The table below covers 15 crystals of space group C2/c. Its columns give the Young's modulus and Debye temperature. None of these values was measured. They come from MACE-MPA-0 calculations in MACE 0.3.16.

\begin{tabular}{lrr}
\hline
crystal & Young's modulus (GPa) & elastic Debye temperature (K) \\
\hline
SiGe2SnO8 & 319.69 & 719 \\
ZrTi2N3 & 320.37 & 690 \\
Na2Al3AgO6 & 178.48 & 601 \\
LiZn2O3 & 136.67 & 489 \\
Zr2HfO & 153.08 & 328 \\
NaFeSn2O6 & 71.31 & 325 \\
GeSnO3 & 77.11 & 324 \\
NiPd3 & 152.19 & 314 \\
Zn3As2O8 & 47.86 & 291 \\
TaNbH2O6 & 52.29 & 288 \\
PtAs2 & 134.75 & 287 \\
Cu2GeO2 & 60.85 & 281 \\
NaSbO2 & 48.45 & 268 \\
SrCa2Te3 & 55.30 & 229 \\
Cs4SnO4 & 21.41 & 142 \\
\hline
\end{tabular}

Crystals with a higher Debye temperature tend to have a higher Young's modulus as well. The tendency does not always hold. For Zn3As2O8 the Debye temperature is 291 K, for Cu2GeO2 it is 281 K. The Young's modulus of Zn3As2O8 is 47.86 GPa, which is lower than the 60.85 GPa of Cu2GeO2. Of all crystals here, ZrTi2N3 has the highest Young's modulus: 320.37 GPa. Cs4SnO4 has the lowest Young's modulus: 21.41 GPa.